The table lists the mean nearest-neighbour distance, transverse speed of sound and Young's modulus of 6 crystals of space group P2/m, calculated with MEAM in LAMMPS 22 Jul 2025.

```
crystal,mean nearest-neighbour distance (Å),transverse speed of sound (km/s),Young's modulus (GPa)
NiPt7,2.7030,1.84,190
Cu5Pt,2.5606,2.06,132
CoCu5,2.5401,2.50,148
Ni5Pd,2.5080,2.93,212
MnFe3,2.4775,3.21,206
Fe3Co2Ni,2.4578,2.83,178
```

The transverse speed of sound ranges from 1.84 km/s for NiPt7 to 3.21 km/s for MnFe3. Compared pair by pair, the crystal whose mean nearest-neighbour distance is larger usually has the lower transverse speed of sound. Ni5Pd and Fe3Co2Ni run counter to this tendency. The mean nearest-neighbour distance of Ni5Pd (2.5080 Å) exceeds that of Fe3Co2Ni (2.4578 Å), whereas the transverse speed of sound of Ni5Pd (2.93 km/s) is higher than that of Fe3Co2Ni (2.83 km/s).